In this exercise we look at 11 crystals of space group R3 that contain oxygen. Their minimum direct gap and maximum atomic spin moment were calculated with PBE, using CP2K, and are listed in the table. Structures were not relaxed with the method used here but earlier, with PBEsol.

```
crystal,minimum direct gap (eV),max. spin moment of an atom (μB)
LaAlFe2O6,0.906,3.86
AlFe2SbO6,0.243,3.87
ScFe2BiO6,1.103,3.88
ScAlFe2O6,1.017,3.89
TiFe2PbO6,0.928,3.89
BaZrFe2O6,1.170,3.90
BaHfFe2O6,1.167,3.91
ZrFe2PbO6,1.036,3.91
BaFe2SnO6,0.709,3.92
HfFe2PbO6,1.053,3.92
Fe2SnPbO6,0.636,3.93
```

For these crystals, the minimum direct gap does not follow the maximum atomic spin moment in any clear way. The series TiFe2PbO6 0.928 eV, ZrFe2PbO6 1.036 eV, HfFe2PbO6 1.053 eV replaces one element by the next in its group, and each step raises the minimum direct gap. A mean minimum direct gap of 0.722 eV is found for the 3 crystals that contain aluminium, and one of 0.975 eV for the others.